Crystals that contain aluminium: Poisson's ratio and lattice thermal conductivity at 300 K

UPET was used with PET-OMat-S to calculate the Poisson's ratio and lattice thermal conductivity at 300 K of the 7 crystals that contain aluminium tabulated below.

| crystal | structure | Poisson's ratio | lattice thermal conductivity at 300 K (W/(m K)) |
|---|---|---|---|
| Sc2AlGaN4 | I-4 | 0.323 | 37.2 |
| Al3P2N | Imm2 | 0.263 | 39.4 |
| GaAlSb2 | R3m | 0.248 | 28.1 |
| Al3AsP2 | P3m1 | 0.258 | 47.3 |
| AlGa2Sb2P | P3m1 | 0.249 | 15.6 |
| AlGa2InSb4 | Amm2 | 0.263 | 11.4 |
| Al2Se3 | R-3c | 0.286 | 4.8 |

Of the crystals listed, GaAlSb2 has the lowest Poisson's ratio (0.248) and Sc2AlGaN4 the highest (0.323). Across these entries, Poisson's ratio does not follow lattice thermal conductivity at 300 K in any obvious way. Of the crystals in the table, 3 contain antimony. Their mean Poisson's ratio is 0.253, whereas the others average 0.282.